The following table gives the calculated volume per atom and effective hole mass of 13 crystals of three elements. The calculations were carried out with PBEsol in Quantum ESPRESSO.

```
crystal	volume per atom (Å³)	hole mass (mₑ)
LiAlSe2 (R3m)	22.7	0.63
YClO (P4/nmm)	16.4	0.93
BiSbO4 (Cmmm)	14.3	0.69
Al4Sb3As (P-43m)	27.5	0.17
BiFeO3 (R3c)	12.1	2.92
InCo3O6 (R3)	9.3	3.99
Si3Ge3N8 (Cc)	11.5	1.41
CdZnS2 (Cm)	21.8	0.37
ScAl5N6 (C2/m)	8.8	0.55
Zn5TeSe4 (I-4m2)	23.4	0.22
Au3AsS3 (R3c)	20.6	0.74
ZrSiO4 (P2_1)	10.0	1.69
Al4InP5 (R3m)	21.3	0.36
```

As a rule, though not without exceptions, the crystals with the larger effective hole masses are those with the smaller volumes per atom. The tendency does not hold for YClO and ScAl5N6. Here YClO has the larger effective hole mass (0.93 mₑ, against 0.55 mₑ for ScAl5N6), but its volume per atom, 16.4 Å³, is larger than the 8.8 Å³ found for ScAl5N6. The volume per atom ranges from 8.8 Å³ for ScAl5N6 to 27.5 Å³ for Al4Sb3As.